## Calculated density of states near the Fermi level, degree of spin polarisation near the Fermi level and net spin moment per atom of crystals of space group P4/mmm

Calculations with LDA in SIESTA supplied the density of states near the Fermi level, degree of spin polarisation near the Fermi level and net spin moment per atom of the 18 crystals of space group P4/mmm shown in the table. All structures had been relaxed with PBEsol prior to the calculations reported here.

```
crystal    DOS within 0.2 eV of the Fermi level (states/eV per atom)  degree of spin polarisation (%)  net moment per atom (μB)
Fe6NiPt                                                         1.04                            53.25                       2.1
Fe6PtGe                                                         0.89                            10.67                       1.7
FeCo7                                                           1.25                            49.22                       1.7
AlFe2Co                                                         0.98                            56.68                       1.3
MnFePd6                                                         0.73                            10.53                       1.1
Mn2Pd5Pt                                                        1.11                            11.93                       1.1
FePdPt2                                                         1.19                            40.67                       1.0
Co2NiIr                                                         1.42                             4.87                       0.9
K2MnCoF6                                                        0.55                            71.27                       0.8
MnFeCo6                                                         1.61                            37.26                       0.7
CoPd3                                                           1.63                            54.71                       0.7
Mg2MnFeO6                                                       0.39                            16.48                       0.6
FeNi2Ge                                                         0.84                            70.11                       0.6
NbFePb2O6                                                       0.33                            48.40                       0.3
AlCo2Cu                                                         1.26                            69.81                       0.3
TiNbO4                                                          0.68                            70.18                       0.2
TaRuPb2O6                                                       0.37                            22.08                       0.1
TiCu2Pd                                                         1.70                             5.03                       0.1
```

No consistent trend connects the degree of spin polarisation near the Fermi level with the density of states near the Fermi level in this table. A mean density of states near the Fermi level of 0.44 states/eV per atom applies to the 4 crystals that contain oxygen, while the rest average 1.16 states/eV per atom. Calculations of this kind do not establish whether all of these crystals can be synthesized, and some of them exist only as theoretical structures.